### Films with (010) faces compared by electron affinity, band gap and ionisation energy

r2SCAN+rVV10 calculations in VASP 6.6.1 gave the electron affinity, band gap and ionisation energy listed here for 17 films with (010) faces. The crystal structures were relaxed beforehand with PBE.

```
crystal,crystal structure,film,electron affinity (eV),band gap (eV),ionisation energy (eV)
GeSnO4(010),Cmmm,13.3 Å,6.60,1.207,7.81
SnSiO4(010),Cmmm,9.8 Å,5.68,1.654,7.33
B2AsN(010),C2/m,5.2 Å,5.09,0.378,5.47
AlIn3P4(010),Cm,6.2 Å,4.66,0.940,5.60
MgSiP2(010),Pna2_1,4.0 Å,4.26,1.893,6.15
Ga3SbAs2(010),Imm2,18.8 Å,4.19,0.628,4.81
In3SbP2(010),Imm2,13.1 Å,4.17,0.647,4.82
Ge2Sb2Te5(010),Cm,12.2 Å,4.12,0.583,4.71
LiInSe2(010),Pna2_1,8.6 Å,4.10,2.210,6.31
Ga3SbP2(010),Imm2,12.2 Å,4.09,0.679,4.76
AlGa2Sb2As(010),Imm2,8.6 Å,3.97,0.951,4.92
BaAg2SnSe4(010),I222,3.9 Å,3.86,2.055,5.92
GeSnS2(010),Cm,7.9 Å,3.80,1.202,5.00
Al4SbAsP2(010),Cm,4.1 Å,3.67,2.258,5.93
Zn4SeS3(010),Cm,5.9 Å,3.49,2.725,6.22
Ba2PdO3(010),Immm,4.1 Å,2.13,1.051,3.18
LiPbIO(010),C2/m,4.1 Å,2.05,3.463,5.51
```

The ionisation energy is highest for GeSnO4(010), at 7.81 eV, and lowest for Ba2PdO3(010), at 3.18 eV. Where the ionisation energy is higher, the band gap tends to be larger too. GeSnO4(010) goes against this: its ionisation energy is higher than that of LiPbIO(010) (7.81 eV against 5.51 eV), yet its band gap is smaller (1.207 eV against 3.463 eV). B2AsN(010) is another exception: its ionisation energy is higher than that of Ba2PdO3(010) (5.47 eV against 3.18 eV), yet its band gap of 0.378 eV is smaller than the 1.051 eV of Ba2PdO3(010).